### Crystals of space group Pmm2 that contain phosphorus: density and volume per atom

Below are 7 crystals of space group Pmm2 that contain phosphorus with their density and volume per atom. The values come from PBE calculations run in VASP.

```
crystal   density (g/cm³)  volume per atom (Å³)
Al3BP4               2.44                  18.4
P                    3.50                  14.7
AlGa3P4              3.58                  20.9
B4SbP3               4.06                  13.2
AlBSb3P2             4.89                  22.6
Ga4Sb3P              5.09                  27.5
NdTl2P3              7.03                  25.4
```

The density is highest for NdTl2P3, at 7.03 g/cm³, and lowest for Al3BP4, at 2.44 g/cm³. In most pairs of crystals, the one with the higher density also has the larger volume per atom. Compare B4SbP3 with Al3BP4. With 4.06 g/cm³ against 2.44 g/cm³, B4SbP3 has the higher density. Its volume per atom, however, is smaller, at 13.2 Å³ against 18.4 Å³. To get the density, divide the mean atomic mass by the volume per atom. If these are in u and Å³, a factor of 1.6605 converts the result to g/cm³.